Below are 12 films that contain tantalum. Their work function and density of states near the Fermi level were computed at the r2SCAN level with the unnamed plane-wave code. All crystal structures had been optimized with PBEsol before the calculations.

```
crystal           crystal structure                    film  work function (eV)  DOS within 0.2 eV of the Fermi level (states/eV per atom)
Ta2Ga3(100)                    P4/m                   9.5 Å                3.93                                                      0.433
Zr4Ta6C5(11-20)                   –  8 Å, Zr at the surface                3.07                                                      0.818
Ta2Nb2C3(11-20)                 R3m                   4.7 Å                3.82                                                      0.543
Ta2Nb3CN4(110)               I4/mmm                   8.8 Å                3.14                                                      0.438
TaNbC2(10-10)                  R-3m                   5.4 Å                4.13                                                      0.324
TaNb3Ru4(010)                  Cmmm                  11.9 Å                4.43                                                      0.791
TaW6(001)                      C2/m                  21.1 Å                4.07                                                      0.454
TaSi3C4(11-20)                 P3m1                   7.9 Å                4.17                                                      0.160
TaWMoP3(010)                   Amm2                   4.9 Å                4.59                                                      0.527
ZrHfTa2NbC5(010)               Imm2                   9.0 Å                3.44                                                      0.237
TaCo2Cu(11-20)                 P3m1                   5.3 Å                4.38                                                      0.746
Ta6Mo(001)                     C2/m                   7.2 Å                3.76                                                      0.980
```

The largest work function in the table belongs to TaWMoP3(010), at 4.59 eV. The smallest belongs to Zr4Ta6C5(11-20), at 3.07 eV. Sorting by the density of states near the Fermi level does not put the work function in any clear order. The two quantities appear unrelated here.